Using VASP 6.6.1 at the r2SCAN level, we obtain the volume per atom, band gap and maximum zone-centre phonon frequency without LO shift for 6 crystals of space group I-4m2 that contain germanium. The table below summarizes them.

| crystal | volume per atom (Å³) | band gap (eV) | max. phonon at Γ, no LO shift (cm⁻¹) |
|---|---|---|---|
| GeSnO4 | 12.048 | 2.00 | 817.41 |
| ZrGeO4 | 12.443 | 3.62 | 734.67 |
| Si5Ge | 20.533 | 0.74 | 504.29 |
| SiGe2 | 21.781 | 0.71 | 407.98 |
| Si4Ge5Sn | 22.722 | 0.44 | 404.28 |
| Si2Ge3Sn | 23.644 | 0.44 | 391.84 |

The volume per atom and the maximum zone-centre phonon frequency without LO shift rank the crystals in strictly opposite order. The volume per atom spans a range from 12.048 Å³ for GeSnO4 to 23.644 Å³ for Si2Ge3Sn.